This table collects calculated effective electron mass and minimum direct gap for 8 crystals of three elements. The method throughout is mBJ, and the program is VASP. The crystal structures were relaxed beforehand with r2SCAN, a different method from the one used for the values here. Unlike the other columns, the mean atomic mass was not calculated but simply taken from the formula.

| crystal | structure | electron mass (mₑ) | minimum direct gap (eV) | mean atomic mass (u) |
|---|---|---|---|---|
| YAgSe2 | P2_12_12_1 | 1.14 | 1.7 | 88.68 |
| YNbO4 | Cmmm | 1.03 | 3.3 | 40.97 |
| NbBiO4 | Cmmm | 0.72 | 2.0 | 60.98 |
| BiVO4 | Cmmm | 0.66 | 0.5 | 53.99 |
| Si2GeO6 | C2 | 0.64 | 7.5 | 24.98 |
| ScInN2 | C2/m | 0.56 | 2.3 | 46.95 |
| SiGe5N8 | Pm | 0.33 | 4.0 | 35.95 |
| Ca3ZnS4 | Pm-3m | 0.21 | 1.3 | 39.23 |

Broadly, the mean atomic mass follows the effective electron mass: a larger effective electron mass mostly goes with a higher mean atomic mass. One exception is YNbO4. Its effective electron mass is larger than that of BiVO4 (1.03 mₑ against 0.66 mₑ), yet its mean atomic mass is lower (40.97 u against 53.99 u). Another case that does not follow the tendency involves Si2GeO6 and Ca3ZnS4. With 0.64 mₑ, the effective electron mass of Si2GeO6 is larger than the 0.21 mₑ of Ca3ZnS4, while the mean atomic mass of Si2GeO6 is lower, 24.98 u against 39.23 u. Among these crystals the effective electron mass is largest for YAgSe2 and smallest for Ca3ZnS4, with values of 1.14 mₑ and 0.21 mₑ.